This table collects mean nearest-neighbour distance and density for 21 crystals of space group Amm2, all obtained from PBE calculations in the unnamed plane-wave code.

```
crystal       mean nearest-neighbour distance (Å)  density (g/cm³)
Al3B3AsN5                                    1.64            3.011
SiGe                                         2.41            3.804
CaZrSi2                                      2.65            3.875
Si3Ge5                                       2.42            4.144
Rb3KNiHgO4                                   2.23            4.290
MgSiSnO5                                     1.88            4.527
Ga4SbAsP2                                    2.45            4.702
MgGeSnO5                                     1.96            4.990
MgZnGe4O10                                   1.89            5.048
Ga4Sb3As                                     2.60            5.253
NaLaNi2O4                                    1.98            5.296
MgHgH3F                                      1.91            5.421
MgZnSn4O10                                   2.04            5.549
SrLa4PbO8                                    2.41            6.446
Ti2Pb2SO5                                    2.05            6.459
ZrTiFe2H2                                    1.88            6.663
BaSrHf2O6                                    2.25            7.717
Sr8Au5Pt3As8                                 2.79            7.933
ScTaPb2O6                                    2.05            8.601
Mn3Co3Sn2                                    2.53            8.686
TiTaNbCo9                                    2.55            9.854
```

The data give no clear link between the density and the mean nearest-neighbour distance. With a density of 8.601 g/cm³ for ScTaPb2O6 and 8.686 g/cm³ for Mn3Co3Sn2, the two are almost equal in density. Their mean nearest-neighbour distance, at 2.05 Å and 2.53 Å, is not.